Mean nearest-neighbour distance, surface energy and work function of films with (10-10) faces: calculated values

The following table holds the mean nearest-neighbour distance, surface energy and work function of 17 films with (10-10) faces. The values come from calculations in VASP with PBEsol.

<table>
<tr><th>crystal</th><th>crystal structure</th><th>film</th><th>mean nearest-neighbour distance (Å)</th><th>surface energy (J/m²)</th><th>work function (eV)</th></tr>
<tr><td>LiC6(10-10)</td><td>P6/mmm</td><td>11.2 Å</td><td>1.5109</td><td>4.1</td><td>5.56</td></tr>
<tr><td>TaN(10-10)</td><td>P-62m</td><td>15.0 Å</td><td>2.0341</td><td>3.7</td><td>3.92</td></tr>
<tr><td>Ta2NbN3(10-10)</td><td>P-62m</td><td>13.5 Å</td><td>2.0470</td><td>3.5</td><td>4.68</td></tr>
<tr><td>LuSc2N3(10-10)</td><td>P-3m1</td><td>5.6 Å</td><td>2.0118</td><td>3.4</td><td>3.86</td></tr>
<tr><td>PdIr5(10-10)</td><td>P-3m1</td><td>7.0 Å</td><td>2.6214</td><td>3.0</td><td>5.29</td></tr>
<tr><td>ZrRu2(10-10)</td><td>P6_3/mmc</td><td>4.4 Å</td><td>2.5840</td><td>2.7</td><td>3.86</td></tr>
<tr><td>ZrRuP(10-10)</td><td>P-62m</td><td>22.2 Å</td><td>2.5145</td><td>2.6</td><td>3.57</td></tr>
<tr><td>NbN(10-10)</td><td>NiAs type</td><td>10.1 Å</td><td>2.1674</td><td>2.3</td><td>4.12</td></tr>
<tr><td>CoCu(10-10)</td><td>P-3m1</td><td>8.6 Å</td><td>2.4146</td><td>2.2</td><td>4.87</td></tr>
<tr><td>TiC(10-10)</td><td>P6_3/mmc</td><td>9.3 Å</td><td>2.0356</td><td>2.0</td><td>3.74</td></tr>
<tr><td>PdPtSi(10-10)</td><td>P-62m</td><td>16.7 Å</td><td>2.4194</td><td>1.9</td><td>4.95</td></tr>
<tr><td>SrAg4Sb2(10-10)</td><td>R-3m</td><td>6.8 Å</td><td>2.8130</td><td>0.9</td><td>4.27</td></tr>
<tr><td>In3Ag2(10-10)</td><td>P-3m1</td><td>4.1 Å</td><td>2.8608</td><td>0.8</td><td>4.01</td></tr>
<tr><td>AuSn(10-10)</td><td>NiAs type</td><td>15.0 Å</td><td>2.7912</td><td>0.7</td><td>4.25</td></tr>
<tr><td>NiSe(10-10)</td><td>NiAs type</td><td>9.5 Å</td><td>2.4270</td><td>0.6</td><td>5.08</td></tr>
<tr><td>CdAuSn2(10-10)</td><td>P-3m1</td><td>11.7 Å</td><td>2.7861</td><td>0.6</td><td>4.15</td></tr>
<tr><td>Cd(10-10)</td><td>hcp</td><td>10.2 Å</td><td>2.9333</td><td>0.5</td><td>4.26</td></tr>
</table>

The mean nearest-neighbour distance ranges from 1.5109 Å for LiC6(10-10) to 2.9333 Å for Cd(10-10). As a tendency, the crystals with the higher surface energies have the smaller mean nearest-neighbour distances. Compared with TiC(10-10), PdIr5(10-10) has a higher surface energy (3.0 J/m² against 2.0 J/m²) but a mean nearest-neighbour distance that is larger (2.6214 Å against 2.0356 Å). This pair runs against the tendency.